**Formation energy and density of crystals that contain oxygen**

The table below lists 20 crystals that contain oxygen with their formation energy and density, all calculated with SevenNet-0 in SevenNet.

| crystal | structure | formation energy (eV/atom) | density (g/cm³) |
|---|---|---|---|
| Zr3TiO8 | I-42m | -3.2752 | 5.444 |
| Sr2YTaO6 | Amm2 | -3.0588 | 5.752 |
| SrHf2PbO6 | Amm2 | -3.0172 | 8.754 |
| MgTiO3 | R32 | -2.9551 | 3.808 |
| ZrSiO4 | P321 | -2.9276 | 2.455 |
| CaZr2PbO6 | P4mm | -2.8089 | 5.815 |
| Ti3GeO8 | C2 | -2.7025 | 1.990 |
| ZrTi2GeO8 | I-4m2 | -2.5248 | 4.416 |
| Zr2GeSnO8 | Pmm2 | -2.3410 | 6.083 |
| ZrGeO3 | Amm2 | -2.3367 | 4.820 |
| LiTaNbHO6 | R3 | -2.2342 | 6.296 |
| LaNbSn2O6 | R-3 | -2.2171 | 5.886 |
| AlInO3 | I4/mcm | -2.1219 | 6.027 |
| Mg2As2O7 | C2/m | -1.8801 | 3.809 |
| NbSb2O7F | Cmmm | -1.7405 | 5.591 |
| HfRuSn2O6 | C2/m | -1.7278 | 7.748 |
| CaZn2CdO4 | Pm | -1.6958 | 4.994 |
| SbO2 | rutile | -1.2656 | 6.202 |
| In2Ag3BiO6 | C2/m | -0.9879 | 7.226 |
| InCuO2 | Pna2_1 | -0.9482 | 4.980 |

For this set, knowing the formation energy tells you little about the density. Sr2YTaO6 and SrHf2PbO6 have nearly the same formation energy (-3.0588 eV/atom and -3.0172 eV/atom), but clearly different densities: 5.752 g/cm³ and 8.754 g/cm³. Averaged over the 4 entries that contain titanium, the density is 3.914 g/cm³. The remaining crystals average 5.777 g/cm³. Of all entries, SrHf2PbO6 has the highest density (8.754 g/cm³), while the density of Ti3GeO8 is lowest (1.990 g/cm³).